Calculated transverse speed of sound, minimum optical phonon frequency and elastic constant C33 for crystals that contain titanium

For 8 crystals that contain titanium, the transverse speed of sound, minimum optical phonon frequency and elastic constant C33 were calculated with PET-OMat-S in UPET 0.3.1. The results are given below.

| crystal | transverse speed of sound (km/s) | min. optical phonon at Γ (cm⁻¹) | C33 (GPa) |
|---|---|---|---|
| TiAgRuW (P4mm) | 2.3 | 104.45 | 133.3 |
| TiAlAg (P6_3/mmc) | 3.0 | 76.00 | 153.7 |
| Ti3N (P6_322) | 4.0 | 145.13 | 287.5 |
| Ti2Mo2C3 (R3m) | 3.7 | 71.70 | 330.4 |
| ZrTiNb2N4 (R3m) | 4.0 | 105.38 | 373.3 |
| TiNbVN3 (P3m1) | 4.3 | 120.22 | 385.2 |
| ZrTi3Nb2N6 (P3m1) | 4.4 | 92.14 | 394.8 |
| TiCo6Si3Ge3 (P-6m2) | 4.0 | -71.11 | 454.8 |

- ZrTi3Nb2N6 shows the highest transverse speed of sound in the table (4.4 km/s). The lowest transverse speed of sound belongs to TiAgRuW (2.3 km/s).
- There is a positive tendency: where the transverse speed of sound is higher, the elastic constant C33 is usually higher.
- Compare TiNbVN3 and TiCo6Si3Ge3: the transverse speed of sound is 4.3 km/s for TiNbVN3 and 4.0 km/s for TiCo6Si3Ge3, so TiNbVN3 has the higher transverse speed of sound. Its elastic constant C33 is nevertheless lower, at 385.2 GPa against 454.8 GPa.
- Of the crystals listed, 4 contain nitrogen. Their mean transverse speed of sound is 4.2 km/s, while the others average 3.2 km/s.

In the phonon frequency table, a negative value stands for an imaginary frequency, which indicates that the structure is unstable as given.